# Exercise: mean nearest-neighbour distance, minimum direct gap and density for crystals that contain oxygen

The mean nearest-neighbour distance, minimum direct gap and density of 12 crystals that contain oxygen were calculated with SG4. The program was VASP 6.6.1. The results are in the table. Unlike the other values, the mean atomic mass follows directly from the formula.

```
crystal            structure  mean nearest-neighbour distance (Å)  mean atomic mass (u)  minimum direct gap (eV)  density (g/cm³)
Ba2GaIn3O8                P3                                2.077                    58                    1.648            5.319
BaTiO3                  Amm2                                2.070                    47                    2.400            6.106
SnO2                  rutile                                2.067                    50                    0.916            6.835
SrGeO3      cubic perovskite                                2.061                    42                    0.991            6.270
MgZnCd2O4               Amm2                                2.035                    47                    0.359            5.638
LaTaO4                Cmc2_1                                2.021                    64                    3.427            7.867
ZrTiO4                 I-4m2                                1.980                    34                    2.527            4.401
HfTiO4                 I-4m2                                1.978                    48                    2.519            6.391
TiZnO3                   R-3                                1.902                    32                    3.070            5.213
GeO2                  P3_121                                1.750                    35                    3.510            4.201
ZrSiO4              I4_1/amd                                1.713                    31                    4.983            4.653
SiO2                   I-42d                                1.617                    20                    5.954            2.140
```

As a rule, the minimum direct gap is smaller in the crystals whose mean nearest-neighbour distance is larger. The rule is not strict. The trend has exceptions. One is Ba2GaIn3O8. Its mean nearest-neighbour distance is 2.077 Å, above the 2.035 Å of MgZnCd2O4. But its minimum direct gap, 1.648 eV, is larger than the 0.359 eV of MgZnCd2O4.

A similar mean nearest-neighbour distance does not mean a similar minimum direct gap. MgZnCd2O4 and LaTaO4 show this. Their mean nearest-neighbour distance values are 2.035 Å and 2.021 Å. Their minimum direct gap values are 0.359 eV and 3.427 eV. Ba2GaIn3O8 has the largest mean nearest-neighbour distance in the table, 2.077 Å. The smallest mean nearest-neighbour distance belongs to SiO2, with 1.617 Å.